Below are 15 crystals of two elements with their Fermi velocity, density and density of states near the Fermi level. Every value comes from an r2SCAN calculation in VASP.

```
crystal    structure  mean Fermi velocity (×10⁵ m/s)  density (g/cm³)  DOS within 0.2 eV of the Fermi level (states/eV per atom)
NiRu2          P-3m1                            3.75            11.33                                                        1.4
PtSn2       fluorite                            9.35            10.58                                                        0.3
AuSn            R-3m                           14.01            11.49                                                        0.4
Ti2Cu         I4/mmm                            3.61             5.78                                                        0.5
AlNi         WC type                            6.51             5.85                                                        0.4
AgPd3           Cmmm                            3.46            11.45                                                        1.1
NiIr2           Immm                            3.77            18.71                                                        1.1
RbO      zinc blende                            0.61             2.70                                                        4.9
CoCu       CsCl type                            3.69             9.11                                                        0.9
NbIr3     Cu3Au type                            6.51            18.68                                                        0.3
MgIn2         I4/mmm                           11.65             5.90                                                        0.4
BiP      zinc blende                            5.30             5.88                                                        0.4
YCu        CsCl type                            6.14             6.07                                                        0.6
NbZn3     Cu3Au type                            5.71             8.03                                                        0.3
V3Zn      Cu3Au type                            3.24             6.75                                                        0.8
```

For these crystals, the Fermi velocity and the density appear unrelated.